Listed below are the density and volume per atom of 12 elemental crystals. All values are calculated, with PBEsol+rVV10 as the method and Quantum ESPRESSO as the program.

| crystal | structure | density (g/cm³) | volume per atom (Å³) |
|---|---|---|---|
| Rh | hcp | 12.84 | 13.31 |
| Ga | I4/mmm | 6.81 | 16.99 |
| Bi | R-3m | 10.49 | 33.09 |
| V | hcp | 6.48 | 13.06 |
| As | Pm-3m | 6.53 | 19.05 |
| Sb | fcc | 8.02 | 25.21 |
| Ir | fcc | 23.15 | 13.79 |
| Bi | P4/mmm | 10.78 | 32.20 |
| Hf | fcc | 14.13 | 20.98 |
| Pb | diamond | 8.81 | 39.06 |
| Nb | fcc | 8.71 | 17.72 |
| Sb | Pm-3m | 7.23 | 27.96 |

A comparison of volume per atom and density across the table reveals no clear trend. The density is obtained as the mean atomic mass divided by the volume per atom. With the mass in u and the volume in Å³, the quotient is multiplied by 1.6605 to give g/cm³. The volume per atom ranges from 13.06 Å³ for V to 39.06 Å³ for Pb.